We calculated the maximum atomic spin moment and lattice parameter c of 14 crystals of the WC type with PBEsol, using VASP. The results are given in the table.

```
crystal  max. spin moment of an atom (μB)   c (Å)
CoPd                                1.912  4.1862
AgRu                                0.159  4.7270
FeCu                                2.265  4.2302
NiAg                                0.286  4.3593
HfV                                 0.976  4.4790
FePd                                2.812  4.2716
CoW                                 0.421  4.1626
MgCo                                1.342  4.2381
FePt                                2.807  4.3061
MnPd                                3.721  4.2320
ZnCo                                1.298  4.1008
NiPd                                0.807  4.1735
FeNi                                2.375  4.0568
NiCu                                0.135  4.0966
```

We find no clear link between the lattice parameter c and the maximum atomic spin moment here. MnPd has the largest maximum atomic spin moment, at 3.721 μB, and NiCu the smallest, at 0.135 μB. The 4 crystals that contain iron have a mean maximum atomic spin moment of 2.565 μB. The others have a mean of 1.106 μB. MgCo and MnPd have nearly the same lattice parameter c, 4.2381 Å and 4.2320 Å. Their maximum atomic spin moments differ clearly, 1.342 μB against 3.721 μB.